**Calculated band gap and ionisation energy of films that contain oxygen**

The table below lists the band gap and ionisation energy of 7 films that contain oxygen, as they were calculated with r2SCAN+D4 in VASP. Before these calculations, the structures had been relaxed with a different method, PBE.

| crystal | crystal structure | film | band gap (eV) | ionisation energy (eV) |
|---|---|---|---|---|
| SiO2(001) | P4_12_12 | 8.9 Å | 4.17 | 8.47 |
| Li2SO4(001) | P2_1/c | 8.0 Å | 6.46 | 7.36 |
| Mg3ZnO4(11-20) | P3m1 | 6.6 Å | 2.84 | 5.73 |
| LaCuSO(100) | P4/nmm | 8.0 Å | 1.88 | 4.06 |
| MgO(100) | P4_2/mnm | 5.6 Å | 4.48 | 6.05 |
| CdO(110) | zinc blende | 7.3 Å | 0.90 | 5.92 |
| Al2O3(0001) | R-3c | 8.8 Å | 5.47 | 6.94 |

Of all the crystals listed, SiO2(001) had the highest ionisation energy and LaCuSO(100) the lowest. In most cases, a crystal with a larger band gap than another also had a higher ionisation energy. This did not hold for Al2O3(0001) and SiO2(001). The band gap of Al2O3(0001) was larger (5.47 eV against 4.17 eV), while its ionisation energy was lower (6.94 eV against 8.47 eV).